**Density of states near the Fermi level, formation energy and volume per atom of crystals that contain indium**

This entry collects density of states near the Fermi level, formation energy and volume per atom of 14 crystals that contain indium. We calculated everything with PBEsol, using VASP. Mean atomic mass comes straight from the formula, not from the calculations.

\begin{tabular}{lrrrrr}
\hline
crystal & structure & mean atomic mass (u) & DOS within 0.2 eV of the Fermi level (states/eV per atom) & formation energy (eV/atom) & volume per atom (Å³) \\
\hline
InCd2Ag & F-43m & 111.88 & 0.370 & 0.0753 & 20.80 \\
In2NiPdSn4 & P-3m1 & 108.70 & 0.416 & -0.2314 & 22.63 \\
TmInFe2 & Heusler & 98.86 & 2.268 & 0.1358 & 16.29 \\
InSn3 & Fm-3m & 117.74 & 0.582 & 0.0145 & 26.35 \\
AlIn3As2N2 & Pm & 68.66 & 0.124 & -0.1821 & 18.90 \\
AlIn4Sb4As & R-3m & 104.82 & 0.587 & -0.0017 & 25.64 \\
InAu4Sn & R3 & 170.23 & 0.291 & -0.1050 & 19.44 \\
In2AgAu & P3m1 & 133.62 & 0.389 & 0.0232 & 20.66 \\
LiTa2InN4 & I-4m2 & 67.46 & 0.283 & -0.7130 & 10.55 \\
InAuO2 & R-3m & 85.95 & 0.174 & -1.0360 & 14.67 \\
In2CuAg5 & Pm & 104.07 & 0.317 & -0.0336 & 17.08 \\
InAs3Se2O4 & Amm2 & 56.15 & 0.090 & -0.7592 & 14.72 \\
V2In3As3 & R32 & 83.89 & 0.505 & 0.1802 & 19.18 \\
In4Te2SeS & I-4m2 & 103.19 & 0.421 & -0.3396 & 26.35 \\
\hline
\end{tabular}

Roughly speaking, mean atomic mass follows volume per atom: a larger volume per atom mostly goes with a higher mean atomic mass. Compare In4Te2SeS with InAu4Sn: volume per atom is 26.35 Å³ and 19.44 Å³, mean atomic mass is 103.19 u and 170.23 u. So In4Te2SeS has the larger volume per atom but the lower mean atomic mass. InAu4Sn and V2In3As3 have nearly the same volume per atom (19.44 Å³ and 19.18 Å³) but clearly different mean atomic masses: 170.23 u and 83.89 u.